The table lists the formation energy, density and volume per atom of 8 crystals that contain hydrogen, calculated with r2SCAN+D3(BJ)-ATM in the unnamed plane-wave code. Unlike the other columns, the mean atomic mass was not calculated but taken from the formula.

```
crystal        structure  formation energy (eV/atom)  density (g/cm³)  mean atomic mass (u)  volume per atom (Å³)
CdH2            fluorite                      0.5147             5.95                 38.14                 10.64
TeH3C4            P2_1/c                      0.1711             2.74                 22.33                 13.55
HC4BrN               P-1                      0.1206             2.48                 20.42                 13.65
ZnH10C10Br4N2     P2_1/c                     -0.3109             2.45                 20.12                 13.64
TeH4C9N2            C2/m                      0.1332             2.52                 16.73                 11.01
H4C9N2O             C2/m                     -0.0702             1.68                  9.76                  9.67
H6C8S               P2_1                     -0.0620             1.43                  8.95                 10.41
NaLi3H4            Pm-3m                     -0.3974             1.05                  5.98                  9.47
```

Crystals with a larger volume per atom tend to have a higher mean atomic mass as well. The tendency does not hold for ZnH10C10Br4N2 and CdH2. Although ZnH10C10Br4N2 has a larger volume per atom, 13.64 Å³ compared with 10.64 Å³, its mean atomic mass of 20.12 u is lower than the 38.14 u of CdH2. Of all crystals listed, HC4BrN has the largest volume per atom (13.65 Å³), while NaLi3H4 has the smallest volume per atom (9.47 Å³).